### Calculated density of states near the Fermi level and mean nearest-neighbour distance for films with (001) faces

This table holds density of states near the Fermi level and mean nearest-neighbour distance of 13 films with (001) faces, each computed with PBE using GPAW.

| crystal | crystal structure | film | DOS within 0.2 eV of the Fermi level (states/eV per atom) | mean nearest-neighbour distance (Å) |
|---|---|---|---|---|
| Ta2VC3(001) | Immm | 4.7 Å | 0.8 | 2.14 |
| InP(001) | rock salt | 13.8 Å | 0.6 | 2.73 |
| Ta(001) | bcc | 13.3 Å | 1.0 | 2.81 |
| InAs(001) | rock salt | 8.6 Å | 0.6 | 2.83 |
| MnNi2Ge2(001) | Cmcm | 5.0 Å | 1.0 | 2.41 |
| YGe(001) | Cmcm | 11.9 Å | 0.5 | 2.80 |
| PdSi(001) | P2_13 | 4.9 Å | 0.3 | 2.49 |
| Fe2Ni(001) | I4/mmm | 11.1 Å | 0.9 | 2.50 |
| Co2Ir(001) | C2/c | 6.3 Å | 1.4 | 2.52 |
| MnB(001) | Pnma | 8.2 Å | 0.6 | 1.94 |
| Ti5Te4(001) | I4/m | 7.4 Å | 1.4 | 2.73 |
| Rh2Ir(001) | – | 12 Å, Ir at the surface | 1.4 | 2.67 |
| CuSb(001) | – | 7 Å, Sb at the surface | 0.4 | 2.53 |

No clear link between the density of states near the Fermi level and the mean nearest-neighbour distance is visible here. The mean nearest-neighbour distance is largest for InAs(001) and smallest for MnB(001), at 2.83 Å and 1.94 Å.